The table lists the density and density of states near the Fermi level of 11 crystals of space group Pmm2, as calculated with PBE+D3(BJ) in the unnamed code.

| crystal | density (g/cm³) | DOS within 0.2 eV of the Fermi level (states/eV per atom) |
|---|---|---|
| VSnPbC | 7.56 | 0.665 |
| TiSnPbC | 7.37 | 0.600 |
| HfSnPbC | 9.24 | 0.469 |
| Cu2TeSe | 7.16 | 0.446 |
| B4SbN3 | 3.22 | 0.289 |
| TaVS5 | 3.90 | 0.269 |
| CuSn3O4 | 5.85 | 0.226 |
| AlB3Sb2P2 | 3.92 | 0.194 |
| Al2B2SbN3 | 3.64 | 0.120 |
| AlB3SbN3 | 3.74 | 0.110 |
| SiC3 | 2.30 | 0.054 |

Among the crystals listed, HfSnPbC has the highest density, at 9.24 g/cm³, and SiC3 the lowest, at 2.30 g/cm³. Crystals with a higher density tend to have a higher density of states near the Fermi level as well.

Against this trend, the density of states near the Fermi level of AlB3Sb2P2 (0.194 states/eV per atom) is lower than that of B4SbN3 (0.289 states/eV per atom), even though the density of AlB3Sb2P2 (3.92 g/cm³) is higher than that of B4SbN3 (3.22 g/cm³). For the 3 crystals that contain lead, the density averages 8.06 g/cm³, whereas the remaining crystals average 4.22 g/cm³.

Such calculations give no indication of whether every one of these crystals can be made, and some of them exist only on paper.